Below are densities of states near the Fermi level of 6 crystals of three elements. None of the values is measured. They were computed in VASP 6.6.1 with vdW-DF-cx. The structures were relaxed beforehand with LDA. Mean atomic mass is derived from the formula. It is not an output of the calculations.

| crystal | structure | mean atomic mass (u) | DOS within 0.2 eV of the Fermi level (states/eV per atom) |
|---|---|---|---|
| WMoSi4 | Cmmm | 65 | 0.08 |
| Li2AgPd | Heusler | 57 | 0.22 |
| LaGa3Pd | I-4m2 | 91 | 0.41 |
| TiNbRu4 | F-43m | 91 | 1.14 |
| TiNbCo4 | F-43m | 63 | 1.46 |
| TiNbCu4 | F-43m | 66 | 1.65 |

At the top of the density of states near the Fermi level range is TiNbCu4, with 1.65 states/eV per atom. At the bottom is WMoSi4, with 0.08 states/eV per atom. Knowing the density of states near the Fermi level of a crystal here says little about its mean atomic mass. Split the table by whether the crystals contain niobium. The 3 that do average 1.42 states/eV per atom in density of states near the Fermi level. The rest average 0.24 states/eV per atom.